## Table of longitudinal speed of sound and c-axis lattice thermal conductivity at 300 K for crystals that contain selenium

The table below lists the longitudinal speed of sound and c-axis lattice thermal conductivity at 300 K of 6 crystals that contain selenium, calculated with PET-OMat-S in UPET 0.3.1.

```json
[
  {"crystal": "MgZn3Se4", "structure": "P3m1", "longitudinal speed of sound (km/s)": 4.283, "c-axis lattice thermal conductivity at 300 K (W/(m K))": 8.4},
  {"crystal": "Al2Se3", "structure": "R-3c", "longitudinal speed of sound (km/s)": 5.217, "c-axis lattice thermal conductivity at 300 K (W/(m K))": 6.0},
  {"crystal": "MgCdHgSe3", "structure": "P3m1", "longitudinal speed of sound (km/s)": 3.414, "c-axis lattice thermal conductivity at 300 K (W/(m K))": 1.3},
  {"crystal": "MgZnSe2", "structure": "P3m1", "longitudinal speed of sound (km/s)": 4.296, "c-axis lattice thermal conductivity at 300 K (W/(m K))": 10.3},
  {"crystal": "RbBiSe2", "structure": "R-3m", "longitudinal speed of sound (km/s)": 3.132, "c-axis lattice thermal conductivity at 300 K (W/(m K))": 0.9},
  {"crystal": "Cd5HgTe4Se2", "structure": "P3m1", "longitudinal speed of sound (km/s)": 3.071, "c-axis lattice thermal conductivity at 300 K (W/(m K))": 1.5}
]
```

Crystals with a higher c-axis lattice thermal conductivity at 300 K generally have a higher longitudinal speed of sound as well. The tendency does not hold for MgZn3Se4 and Al2Se3: MgZn3Se4 has the higher c-axis lattice thermal conductivity at 300 K of the two, 8.4 W/(m K) against 6.0 W/(m K), but its longitudinal speed of sound, 4.283 km/s, is lower than that of Al2Se3, 5.217 km/s. Among these crystals, Al2Se3 shows the highest longitudinal speed of sound (5.217 km/s), while Cd5HgTe4Se2 shows the lowest (3.071 km/s).